The minimum direct gaps of crystals of four elements

Using SIESTA and AM05, we obtained the minimum direct gaps of 15 crystals of four elements, listed in the table that follows. All structures were taken from an earlier relaxation with r2SCAN. The mean atomic mass needs no calculation beyond the formula of each crystal.

| crystal | structure | mean atomic mass (u) | minimum direct gap (eV) |
|---|---|---|---|
| CsP2H5O8 | P-1 | 20.5 | 5.885 |
| Mg2Al3GaO8 | R-3m | 23.4 | 4.629 |
| Ca2ZrTiO6 | P4/mmm | 31.5 | 2.439 |
| SrHfAl2O6 | I-42m | 41.6 | 3.228 |
| Mg2GaIn3O8 | R-3m | 42.2 | 2.006 |
| LaLuAl2O6 | P4/mmm | 46.4 | 3.615 |
| LaAl2BiO6 | P4/mmm | 49.8 | 3.226 |
| Al7Sb2As4P | R3m | 54.5 | 0.830 |
| LaLuMgO4 | Aem2 | 57.5 | 3.987 |
| Ba2LaNbO6 | C2/m | 60.2 | 3.154 |
| Zr2Sn2SeS7 | Cm | 60.3 | 0.250 |
| La2AlBiO6 | P-6m2 | 61.0 | 2.834 |
| NbAlPb2O6 | Amm2 | 63.0 | 1.444 |
| LuNbPb2O6 | P4/mmm | 77.8 | 0.539 |
| LuTaPb2O6 | P4/mmm | 86.6 | 1.060 |

The minimum direct gap is largest for CsP2H5O8 (5.885 eV) and smallest for Zr2Sn2SeS7 (0.250 eV). Crystals with a larger minimum direct gap mostly show a lower mean atomic mass, although not every pair need follow this.

The trend does not hold for LaLuMgO4 and Ca2ZrTiO6. Although the minimum direct gap of LaLuMgO4 is larger (3.987 eV versus 2.439 eV), its mean atomic mass (57.5 u) is higher than that of Ca2ZrTiO6 (31.5 u). The tendency also fails for La2AlBiO6 compared with Al7Sb2As4P. The minimum direct gap of La2AlBiO6 is larger (2.834 eV against 0.830 eV), and yet its mean atomic mass is higher than that of Al7Sb2As4P (61.0 u against 54.5 u). The mean minimum direct gap is 1.014 eV among the 3 entries that contain lead and 3.007 eV among those that do not.